A comparison of mean nearest-neighbour distance and elastic constant C13 among crystals of the CsCl type

The table below lists the mean nearest-neighbour distance and elastic constant C13 of 12 crystals of the CsCl type, calculated with PBEsol in Quantum ESPRESSO 7.5.

```
crystal  mean nearest-neighbour distance (Å)  C13 (GPa)
AlCo                                  2.4425       92.8
YCu                                   2.9590       51.8
ScPt                                  2.8211      113.0
GaRu                                  2.5885      145.1
YMg                                   3.2531       16.2
AlRh                                  2.5747      132.4
ScNi                                  2.7010       85.8
LiZn                                  2.6198       38.3
BaCd                                  3.5953       11.1
YZn                                   3.0465       37.1
YTl                                   3.2303       36.9
CaTl                                  3.3028       15.5
```

At the two ends of the elastic constant C13 range stand GaRu, at the top with 145.1 GPa, and BaCd, at the bottom with 11.1 GPa. Crystals with a higher elastic constant C13 tend to have a smaller mean nearest-neighbour distance, though not without exceptions.

Compare ScPt and LiZn. The elastic constant C13 of ScPt (113.0 GPa) is higher than that of LiZn (38.3 GPa), but the mean nearest-neighbour distance of ScPt (2.8211 Å) is larger than that of LiZn (2.6198 Å). The 4 crystals that contain yttrium have a mean elastic constant C13 of 35.5 GPa, compared with 79.2 GPa for the rest.